# Computed volume per atom, density, net spin moment per atom and formation energy for crystals of space group P4/mmm

We calculated the volume per atom, density, net spin moment per atom and formation energy of 11 crystals of space group P4/mmm with PBE, using VASP, and collected the results in this table.

| crystal | volume per atom (Å³) | density (g/cm³) | net moment per atom (μB) | formation energy (eV/atom) |
|---|---|---|---|---|
| TaVN2 | 9.98 | 10.806 | 0.275 | -0.95 |
| Co6WMo | 11.56 | 11.368 | 0.207 | -0.03 |
| TaCo6Mo | 11.73 | 11.152 | 0.148 | -0.13 |
| Fe4Co3Pd | 12.15 | 8.657 | 2.127 | 0.00 |
| Sr2CoNiO5 | 12.45 | 5.524 | 0.451 | -1.76 |
| TaFeSn2O6 | 12.84 | 7.373 | 0.400 | -1.68 |
| FeCuPt2 | 14.03 | 15.075 | 1.008 | -0.18 |
| GdTiSO2 | 14.88 | 6.007 | 1.344 | -2.44 |
| MnSn | 18.71 | 7.706 | 1.686 | 0.25 |
| MnCrTe2 | 23.60 | 6.370 | 2.140 | -0.01 |
| NaEuCd2 | 28.60 | 5.802 | 1.809 | -0.20 |

In most cases, the crystals with a larger volume per atom also show a larger net spin moment per atom. FeCuPt2 and Fe4Co3Pd go against the trend. With 14.03 Å³ against 12.15 Å³, FeCuPt2 has the larger volume per atom, yet its net spin moment per atom of 1.008 μB is smaller than the 2.127 μB of Fe4Co3Pd. At 28.60 Å³, the volume per atom of NaEuCd2 is the largest volume per atom here. The smallest volume per atom is that of TaVN2, at 9.98 Å³.